Below, 8 point defects in crystals that contain silicon are listed together with their maximum atomic spin moment, change in volume per atom, maximum gap near the Fermi level and distance to the site's neighbours. All values were computed in Quantum ESPRESSO with PBEsol.

\begin{tabular}{lrrrrrr}
\hline
crystal & crystal structure & defect & max. spin moment of an atom (μB) & change in volume (\%) & max. gap near the Fermi level (eV) & mean distance to neighbours (Å) \\
\hline
SiGeO4 & Cm & 25\% B & 0.222 & -6.3 & 4.27 & 1.463 \\
Si3N4 & I-43d & B-doped, cell of 28 atoms & 0.064 & -2.6 & 3.53 & 1.602 \\
SiO2 & C2 & N-doped, cell of 36 atoms & 0.500 & 0.8 & 4.13 & 1.679 \\
Sc2SiGeO7 & Cm & 4.76\% N & 0.495 & 0.9 & 2.78 & 1.727 \\
Si2GeO6 & C2 & 25\% Al & 0.200 & 6.0 & 4.25 & 1.745 \\
TiSi3O8 & P2/m & 6.25\% N & 0.542 & 0.8 & 0.41 & 1.818 \\
Si3GeO8 & C2/m & 6.25\% N & 0.527 & 0.9 & 2.99 & 1.826 \\
HfSi3O8 & C2/m & 6.25\% N & 0.604 & 0.6 & 2.30 & 1.901 \\
\hline
\end{tabular}

SiGeO4 with 25% B and TiSi3O8 with 6.25% N mark the two ends of the maximum gap near the Fermi level range, at 4.27 eV and 0.41 eV respectively. Maximum atomic spin moment and maximum gap near the Fermi level are negatively correlated in this set: crystals whose maximum atomic spin moment is larger mostly have a smaller maximum gap near the Fermi level. Compared with B-doped Si3N4, SiGeO4 with 25% B combines a larger maximum atomic spin moment (0.222 μB versus 0.064 μB) with a larger maximum gap near the Fermi level (4.27 eV versus 3.53 eV), contrary to the tendency stated above.